## Table of minimum direct gaps for crystals of space group P4mm

The minimum direct gaps in this table come from HSE06 calculations in PySCF and cover 6 crystals of space group P4mm. Structure relaxation was done earlier with PBEsol, and I kept those structures here. The mean atomic mass is not a calculated result. It follows from the formula.

| crystal | mean atomic mass (u) | minimum direct gap (eV) |
|---|---|---|
| TiPbTeO2 | 82.9 | 1.010 |
| K2Ag2TeSe | 83.4 | 1.253 |
| TiPbSeO2 | 73.2 | 1.788 |
| TiPbSO2 | 63.8 | 2.122 |
| BaTiO3 | 46.6 | 3.607 |
| SrHfO3 | 62.8 | 5.835 |

- Minimum direct gap ranges from 1.010 eV for TiPbTeO2 up to 5.835 eV for SrHfO3.
- On the whole, mean atomic mass falls as minimum direct gap rises in this table, with some exceptions.
- One exception is K2Ag2TeSe: its minimum direct gap is larger than that of TiPbTeO2 (1.253 eV against 1.010 eV), yet its mean atomic mass is higher (83.4 u against 82.9 u).
- Mean minimum direct gap: 1.640 eV for the 3 crystals that contain lead, 3.565 eV for all others.
- TiPbSO2 2.122 eV, TiPbSeO2 1.788 eV, TiPbTeO2 1.010 eV: replacing one element by heavier members of its group lowers the minimum direct gap at every step.